### Results for crystals that contain strontium: band gaps

Collected below are the band gaps of 6 crystals that contain strontium, obtained from GLLB-SC calculations carried out with GPAW. Geometries were taken from an earlier relaxation with r2SCAN. The mean atomic mass is not a calculated result. It follows directly from the chemical formula.

| crystal | band gap (eV) | mean atomic mass (u) |
|---|---|---|
| SrSnO3 (cubic perovskite) | 3.59 | 50.9 |
| Sr2TiO4 (I4/mmm) | 4.10 | 41.0 |
| Sr2ZrO4 (I4/mmm) | 6.23 | 47.2 |
| BaSrZrHfO6 (F-43m) | 6.48 | 59.1 |
| Sr2HfO4 (I4/mmm) | 6.76 | 59.7 |
| Sr2ICl3 (P-6m2) | 6.84 | 68.1 |

A higher mean atomic mass generally goes along with a larger band gap in this table. The tendency is not without exceptions. Thus SrSnO3 has a higher mean atomic mass than Sr2TiO4 (50.9 u against 41.0 u), yet its band gap is smaller: 3.59 eV compared with 4.10 eV.